For 13 silicon vacancies, the outward shift of the neighbours, maximum shift of a host atom and defect formation energy were calculated in UPET at the PET-OMat-S level and are listed in the table.

```
crystal  crystal structure                                                                                          defect  mean outward shift of neighbours (Å)  max. shift of a host atom (Å)  defect formation energy (eV)
Si2PbC3               P3m1                                                      Si vacancy (site 1 of 4), cell of 35 atoms                                  -0.8                           2.17                         1.858
Si7Sn                 Cmm2                                                      Si vacancy (site 2 of 5), cell of 23 atoms                                  -0.4                           1.95                         2.281
CaSi2                 R-3m                                                      Si vacancy (site 1 of 2), cell of 23 atoms                                  -0.4                           0.45                         0.220
SiGe                  Imm2                                                      Si vacancy (site 4 of 5), cell of 49 atoms                                  -0.3                           0.35                         3.122
Si3Ge                 P3m1  Si vacancy (next to 3 Ge and 1 Si), −1.5% biaxial strain in the (0001) plane, cell of 35 atoms                                  -0.3                           0.33                         2.596
Si11Ge5                 Pm                                                     Si vacancy (site 1 of 11), cell of 31 atoms                                  -0.2                           0.33                         2.527
Si6Ge5C               P3m1                                                      Si vacancy (site 6 of 6), cell of 35 atoms                                   0.3                           0.32                         2.895
Si4SnC5               P3m1                                                      Si vacancy (site 4 of 4), cell of 29 atoms                                   0.2                           0.27                         7.182
Si2GeN4                 Pm                                                      Si vacancy (site 2 of 4), cell of 41 atoms                                   0.1                           0.23                        11.049
Si5C3                P-43m                                                     Si vacancy (next to 4 Si), cell of 31 atoms                                  -0.2                           0.21                         1.407
SiC               wurtzite                                                                    Si vacancy, cell of 47 atoms                                   0.2                           0.17                         7.178
SiO2                rutile                                                                    Si vacancy, cell of 23 atoms                                   0.1                           0.15                        13.663
HfPtSi                Pnma                                                                    Si vacancy, cell of 23 atoms                                  -0.1                           0.11                         2.368
```

The maximum shift of a host atom mostly runs against the outward shift of the neighbours. A crystal whose outward shift of the neighbours is larger usually has a smaller maximum shift of a host atom. The tendency does not hold for the Si vacancy in Si6Ge5C and the Si vacancy in HfPtSi. With an outward shift of the neighbours of 0.3 Å against -0.1 Å, the Si vacancy in Si6Ge5C still has a maximum shift of a host atom of 0.32 Å, which is larger than the 0.11 Å of the Si vacancy in HfPtSi.

The defects are neutral, and their energies are for atoms exchanged with the pure elements.